A look at the mean nearest-neighbour distance, minimum direct gap and effective electron mass of crystals of space group Cmc2_1

What follows is a table of mean nearest-neighbour distance, minimum direct gap and effective electron mass for 11 crystals of space group Cmc2_1, all of it calculated with PBE in VASP.

```
crystal,mean nearest-neighbour distance (Å),minimum direct gap (eV),electron mass (mₑ)
CaMgF4,2.043,6.7,0.603
AlB2N3,1.616,4.5,0.881
Sc2TiGeO7,1.911,3.2,2.422
La2Ti2O7,1.981,3.1,1.968
TaGaO4,1.906,2.5,0.667
TaInO4,1.977,2.2,0.493
GePbO2,1.990,1.9,0.400
Ti3N2O3,1.934,1.8,1.388
Cu2SiO3,1.723,1.4,0.728
TaTlO4,2.045,1.0,0.356
Zn2CdSe3,2.518,0.9,0.080
```

- Of all the crystals in the table, Zn2CdSe3 has the largest mean nearest-neighbour distance, 2.518 Å. The smallest mean nearest-neighbour distance, 1.616 Å, belongs to AlB2N3.
- The effective electron mass and the mean nearest-neighbour distance largely move against each other: the larger the one, the smaller the other, as a rule.
- La2Ti2O7 and TaGaO4 break the pattern. With 1.968 mₑ, La2Ti2O7 has the larger effective electron mass (against 0.667 mₑ for TaGaO4), while its mean nearest-neighbour distance of 1.981 Å is larger than the 1.906 Å of TaGaO4.
- Consider TaGaO4 1.906 Å, TaInO4 1.977 Å, TaTlO4 2.045 Å. Each step swaps one element for the next one down its group, and each step brings a rise in mean nearest-neighbour distance.